## Results for single layers: band gap and ionisation energy

Calculated band gap and ionisation energy are given for 6 single layers. The calculations used revTPSS and were run in VASP. The calculations were performed on structures previously relaxed with rev-vdW-DF2.

| crystal | band gap (eV) | ionisation energy (eV) |
|---|---|---|
| BN | 4.865 | 5.818 |
| WS2 | 1.882 | 5.735 |
| MoSe2 | 1.514 | 5.393 |
| GeC | 2.243 | 4.860 |
| WMoTe4 | 1.127 | 4.848 |
| WTe2 | 1.133 | 4.759 |

Crystals with a larger band gap tend to have a higher ionisation energy as well, though not in every case. GeC and WS2 do not follow this tendency. GeC has the larger band gap (2.243 eV against 1.882 eV), but its ionisation energy (4.860 eV) is lower than that of WS2 (5.735 eV). At the upper end of the ionisation energy range is BN with 5.818 eV. At the lower end is WTe2 with 4.759 eV.